Computed volume per atom and Poisson's ratio across crystals with the half-Heusler structure

For 12 crystals with the half-Heusler structure, I calculated volume per atom and Poisson's ratio with PET-OMat-S in UPET 0.3.1, and the table collects them.

\begin{tabular}{lrr}
\hline
crystal & volume per atom (Å³) & Poisson's ratio \\
\hline
HfCoSi & 16.11 & 0.326 \\
NiCuPt & 14.79 & 0.488 \\
ZrPdGe & 19.59 & 0.322 \\
TaIrGe & 18.22 & 0.378 \\
TiNiGe & 15.12 & 0.272 \\
TaFeSb & 17.58 & 0.300 \\
ZrNiGe & 16.93 & 0.267 \\
VFeSi & 13.58 & 0.325 \\
BaSrGe & 40.97 & 0.310 \\
LiGaGe & 18.08 & 0.234 \\
NbInPt & 20.69 & 0.325 \\
HfNiGe & 16.66 & 0.252 \\
\hline
\end{tabular}

For LiGaGe the Poisson's ratio is 0.234, the lowest in the set, whereas NiCuPt reaches 0.488, the highest. Comparing Poisson's ratio with volume per atom across the table, I don't see a clear pattern. Splitting the table, the 7 crystals that contain germanium average 0.291 in Poisson's ratio, and the others 0.353.